The minimum optical phonon frequency, volume per atom, density and maximum zone-centre phonon frequency without LO shift of crystals that contain phosphorus

Calculations with PBEsol in CP2K 2026.2 give the minimum optical phonon frequency, volume per atom, density and maximum zone-centre phonon frequency without LO shift of the 17 crystals that contain phosphorus listed below.

| crystal | structure | min. optical phonon at Γ (cm⁻¹) | volume per atom (Å³) | density (g/cm³) | max. phonon at Γ, no LO shift (cm⁻¹) |
|---|---|---|---|---|---|
| RbSbP2 | Fd-3m | -142.33 | 47.918 | 2.332 | 344.0 |
| Ca6AsPCl6 | P4/mmm | 58.48 | 26.202 | 2.531 | 295.0 |
| Al4PN3 | P-43m | 244.51 | 12.807 | 2.932 | 574.1 |
| B2PN | R3m | 291.89 | 8.800 | 3.142 | 990.8 |
| ScAlP2 | P4/mmm | 70.55 | 17.486 | 3.179 | 346.5 |
| Sr4P2O | I4/mmm | 51.95 | 26.159 | 3.885 | 395.2 |
| GaIn2As2P | Imm2 | -88.82 | 25.738 | 5.163 | 324.2 |
| GaSb2As2P | Imm2 | -106.14 | 25.203 | 5.425 | 311.9 |
| YPb2PS6 | Fm-3m | -158.41 | 22.220 | 5.430 | 410.6 |
| AlPb2PS6 | Fm-3m | -153.50 | 20.237 | 5.454 | 351.4 |
| Cd3P2 | P-3m1 | 68.72 | 21.172 | 6.262 | 231.9 |
| HfAlTlP2 | P-4m2 | 43.18 | 24.891 | 6.295 | 328.1 |
| CaAuP | half-Heusler | 120.29 | 21.556 | 6.882 | 238.2 |
| NbFeP | half-Heusler | 295.72 | 14.046 | 7.082 | 327.5 |
| In2Ni3PBr | R3m | 86.81 | 16.545 | 7.407 | 430.5 |
| Ru2P | antifluorite | 207.78 | 13.990 | 9.223 | 372.1 |
| Ta2PC | P6_3/mmc | 91.64 | 13.236 | 12.698 | 655.2 |

The minimum optical phonon frequency and the volume per atom tend to move in opposite directions: a higher minimum optical phonon frequency usually comes with a smaller volume per atom. Compare Ca6AsPCl6 with AlPb2PS6: a higher minimum optical phonon frequency for Ca6AsPCl6 (58.48 cm⁻¹ against -153.50 cm⁻¹) comes with a larger volume per atom (26.202 Å³ against 20.237 Å³). Sr4P2O and YPb2PS6 also break the trend. The minimum optical phonon frequency of Sr4P2O is higher (51.95 cm⁻¹ vs. -158.41 cm⁻¹), but its volume per atom is larger (26.159 Å³ vs. 22.220 Å³). Phonon frequencies below zero in the table are imaginary frequencies. Their presence means the structure cannot be stable in this form.